## A table of density and mean nearest-neighbour distance for crystals of space group P3m1 that contain nitrogen

We calculated the density and mean nearest-neighbour distance of 7 crystals of space group P3m1 that contain nitrogen with PBEsol. The calculations used CP2K 2026.2. The table gives the results. The column for mean atomic mass is derived from the formula rather than calculated.

| crystal | density (g/cm³) | mean nearest-neighbour distance (Å) | mean atomic mass (u) |
|---|---|---|---|
| ZrPbSbN | 7.565 | 2.454 | 108.55 |
| In6SbAsP2N2 | 5.628 | 2.397 | 81.30 |
| GaIn3N4 | 6.616 | 2.086 | 58.78 |
| Ga3AsPN | 5.003 | 2.191 | 54.85 |
| ZrNb2Mo3N6 | 8.523 | 2.169 | 54.08 |
| Al5GaN6 | 3.711 | 1.904 | 24.06 |
| Al5BN6 | 3.230 | 1.809 | 19.15 |

The largest mean nearest-neighbour distance in the table belongs to ZrPbSbN (2.454 Å). The smallest mean nearest-neighbour distance belongs to Al5BN6 (1.809 Å). In most cases, a higher mean atomic mass goes with a larger mean nearest-neighbour distance. An exception is GaIn3N4. Its mean atomic mass of 58.78 u is higher than the 54.85 u of Ga3AsPN. Its mean nearest-neighbour distance of 2.086 Å is smaller than the 2.191 Å of Ga3AsPN.